### A table of elastic constant C44, mean nearest-neighbour distance and shear modulus for crystals of space group Fm-3m

In this example we consider 15 crystals of space group Fm-3m. For each of them the elastic constant C44, mean nearest-neighbour distance and shear modulus were calculated at the MACE-MPA-0 level using MACE 0.3.16, and the results are collected in the following table.

| crystal | C44 (GPa) | mean nearest-neighbour distance (Å) | shear modulus (GPa) |
|---|---|---|---|
| Na2TaNbO6 | 72 | 2.1591 | 99.5 |
| PrCd3 | 27 | 3.1732 | 22.0 |
| Ca2GaOsO6 | 56 | 2.1131 | 61.4 |
| Ba2ZrHfO6 | 83 | 2.2811 | 91.0 |
| Ca6SiBiN2 | 38 | 2.6603 | 33.4 |
| Ca2LiReO6 | 46 | 2.0668 | 43.3 |
| Ba2AlRuO6 | 100 | 2.1487 | 76.2 |
| Sr2TiPbO6 | 60 | 2.1690 | 68.9 |
| Cs2TlMoF6 | 3 | 2.4434 | 8.2 |
| K2TaNbO6 | 89 | 2.1846 | 107.3 |
| Ba2ZrTiO6 | 91 | 2.2046 | 88.9 |
| Fe2Co21B6 | 119 | 2.1135 | 110.0 |
| Sr2CdOsO6 | 17 | 2.1627 | 29.8 |
| KLaSn2O6 | 77 | 2.2156 | 86.2 |
| La2ScAlO6 | 79 | 2.0796 | 90.9 |

The table suggests a connection between shear modulus and elastic constant C44. Crystals with a higher shear modulus usually show a higher elastic constant C44 as well. The tendency does not hold for every pair. Compare Na2TaNbO6 and Ba2AlRuO6: Na2TaNbO6 has the higher shear modulus (99.5 GPa against 76.2 GPa), while its elastic constant C44 is lower (72 GPa against 100 GPa). Of the crystals in the table, Fe2Co21B6 has the highest shear modulus, 110.0 GPa, and Cs2TlMoF6 has the lowest, 8.2 GPa. Averaged over the 11 crystals that contain oxygen, the shear modulus comes to 76.7 GPa, compared with 43.4 GPa for the others. Whether all of these crystals can be made is a question that calculations of this kind do not answer. Some of them exist only on paper.